The table below holds the mean nearest-neighbour distance, band gap and density of 15 crystals of space group Cm. All values were calculated with optB86b-vdW in VASP 6.6.1.

| crystal | mean nearest-neighbour distance (Å) | band gap (eV) | density (g/cm³) |
|---|---|---|---|
| TaAg2Pt2 | 2.75 | 0.00 | 16.1 |
| HfNbC | 2.22 | 0.00 | 10.5 |
| Bi2Te2Se | 3.03 | 0.30 | 7.5 |
| Bi4TeSe5 | 2.93 | 0.21 | 7.5 |
| Ge7Pb3C2 | 2.33 | 0.00 | 6.8 |
| Ge7Sn3C2 | 2.31 | 0.00 | 5.6 |
| GaIn3As4 | 2.57 | 0.00 | 5.4 |
| AlIn3As4 | 2.56 | 0.00 | 5.1 |
| TiSnSe3S | 2.55 | 0.00 | 5.1 |
| B4As3P | 2.02 | 1.06 | 4.7 |
| Si3Ge7C2 | 2.21 | 0.00 | 4.6 |
| B2AsP | 1.99 | 1.06 | 4.1 |
| B4AsP3 | 1.97 | 1.07 | 3.6 |
| Si6GeSn | 2.40 | 0.40 | 3.4 |
| SiC | 1.81 | 2.08 | 3.0 |

In the table, the largest mean nearest-neighbour distance belongs to Bi2Te2Se (3.03 Å) and the smallest mean nearest-neighbour distance to SiC (1.81 Å). Where the mean nearest-neighbour distance is larger, the density is mostly higher too. An exception is GaIn3As4: its mean nearest-neighbour distance is larger than that of HfNbC (2.57 Å against 2.22 Å), yet its density is lower (5.4 g/cm³ against 10.5 g/cm³).